Crystals of space group Immm and their calculated bulk modulus and density

The following table summarizes the bulk modulus and density of 9 crystals of space group Immm, as calculated with SevenNet at the SevenNet-l3i5+D3(BJ) level. The mean atomic mass was obtained from the formula and not from the calculations.

```
crystal     bulk modulus (GPa)  density (g/cm³)  mean atomic mass (u)
NaLi5CdBr8               27.54              4.0                 53.96
Mg3ZnF8                  95.77              3.6                 24.19
Y2AlN3                  169.19              5.4                 41.14
MgZn3F8                 101.76              4.4                 31.04
Hf2GeSnO8               206.26              7.9                 56.36
Sc2AlN3                 205.54              4.3                 26.49
Mg4HgO5                 156.48              5.9                 37.78
AlIn2N3                 209.74              7.3                 49.77
SiGe2SnO8               209.33              5.9                 35.00
```

The lowest bulk modulus is obtained for NaLi5CdBr8, with 27.54 GPa, and the highest for AlIn2N3, with 209.74 GPa. On the whole, crystals with a higher bulk modulus are found to have a higher density. This tendency does not hold for Sc2AlN3 and Mg4HgO5. Although Sc2AlN3 has the higher bulk modulus of the two (205.54 GPa against 156.48 GPa), its density, 4.3 g/cm³, is lower than that of Mg4HgO5, 5.9 g/cm³. When the crystals are grouped, the 3 that contain aluminium show a mean bulk modulus of 194.82 GPa, while the remainder show 132.86 GPa.